The table below lists the electron affinity and ionisation energy of 11 films that contain nitrogen, calculated with LAK in VASP. The geometries come from an earlier relaxation with PBE.

| crystal | crystal structure | film | electron affinity (eV) | ionisation energy (eV) |
|---|---|---|---|---|
| Sn3N4(0001) | P6_3/m | 5.2 Å | 5.7 | 5.80 |
| InN(11-20) | wurtzite | 7.1 Å | 4.8 | 5.58 |
| In2PN(11-20) | P3m1 | 7.8 Å | 4.6 | 5.55 |
| Ga3In2N5(110) | – | 8 Å, In at the surface | 4.5 | 4.84 |
| B2PN(11-20) | R3m | 8.7 Å | 4.3 | 5.07 |
| Si3N4(0001) | P6_3/m | 5.9 Å | 3.6 | 6.41 |
| ScN(001) | rock salt | 11.3 Å | 3.2 | 3.83 |
| AlB2N3(100) | Imm2 | 5.5 Å | 2.8 | 6.02 |
| YScInN3(010) | – | 7 Å, Y at the surface | 2.4 | 4.09 |
| Y2Si3N4O3(100) | P-42_1m | 3.8 Å | 2.3 | 5.28 |
| LiSi2N3(110) | Cmc2_1 | 13.8 Å | 1.5 | 5.81 |

The largest electron affinity here is that of Sn3N4(0001), 5.7 eV, and the smallest is found for LiSi2N3(110), 1.5 eV. For this set of crystals, the electron affinity neither rises nor falls consistently with the ionisation energy. For the 3 crystals that contain silicon, the mean electron affinity comes to 2.5 eV. For all other crystals it is 4.0 eV.